### Computed minimum optical phonon frequency, mean nearest-neighbour distance and maximum zone-centre phonon frequency without LO shift: crystals of three elements

Below are minimum optical phonon frequency, mean nearest-neighbour distance and maximum zone-centre phonon frequency without LO shift of 11 crystals of three elements, all computed with SevenNet-l3i5 using SevenNet.

```
crystal	min. optical phonon at Γ (cm⁻¹)	mean nearest-neighbour distance (Å)	max. phonon at Γ, no LO shift (cm⁻¹)
NbWO5 (I4mm)	-209.9	1.92	800
Zr2Pb3O7 (I4/mmm)	-115.8	2.22	665
Pt8Si5Ge3 (Pm)	-30.0	2.46	364
ZrHfO4 (P-4m2)	37.4	2.08	653
Ga4Sb3As (Amm2)	43.8	2.58	196
In2SbP (R3m)	45.5	2.67	296
NiPdGe (P-62m)	73.9	2.46	251
Ca3MnO4 (P4/mmm)	79.1	2.32	489
CoNi2B3 (Amm2)	91.9	1.95	773
ZrGeO4 (Pmn2_1)	101.0	1.97	751
TiNiSi4 (R-3m)	137.9	2.40	422
```

A higher maximum zone-centre phonon frequency without LO shift mostly goes with a smaller mean nearest-neighbour distance. One case against the tendency is Zr2Pb3O7 versus ZrHfO4: maximum zone-centre phonon frequency without LO shift 665 cm⁻¹ against 653 cm⁻¹, but mean nearest-neighbour distance 2.22 Å against 2.08 Å, so the mean nearest-neighbour distance of Zr2Pb3O7 is larger. Averaged over the 5 crystals that contain oxygen, the maximum zone-centre phonon frequency without LO shift is 672 cm⁻¹. For the rest it is 384 cm⁻¹. Negative frequencies in the table denote imaginary modes, so the structure is not stable in this form.